Listed are 8 crystals of space group Cm that contain oxygen together with their band gap and effective electron mass. The values were calculated in SIESTA with WC. Relaxation of the crystal structures had been carried out beforehand with PBEsol. While the other quantities are calculated, the mean atomic mass is fixed by the chemical formula.

```
crystal    band gap (eV)  mean atomic mass (u)  electron mass (mₑ)
LuGaO3              1.66                    59               0.300
Ga2SiGeO7           2.95                    32               0.314
LuScGa2O6           2.41                    46               0.337
Al3InO6             3.06                    29               0.340
Al2SiGeO7           3.53                    24               0.438
Y2SiGeO7            4.48                    36               0.473
LaAs3O8             1.80                    41               1.346
Sc2SiGeO7           4.42                    28               2.250
```

In general, a larger band gap goes together with a lower mean atomic mass in this set, although the relation is not strict. An exception is Y2SiGeO7 compared with Al3InO6: its band gap is larger, 4.48 eV against 3.06 eV, yet its mean atomic mass, 36 u, is higher than the 29 u of Al3InO6. As a rule, the band gaps obtained with WC are smaller than measured band gaps.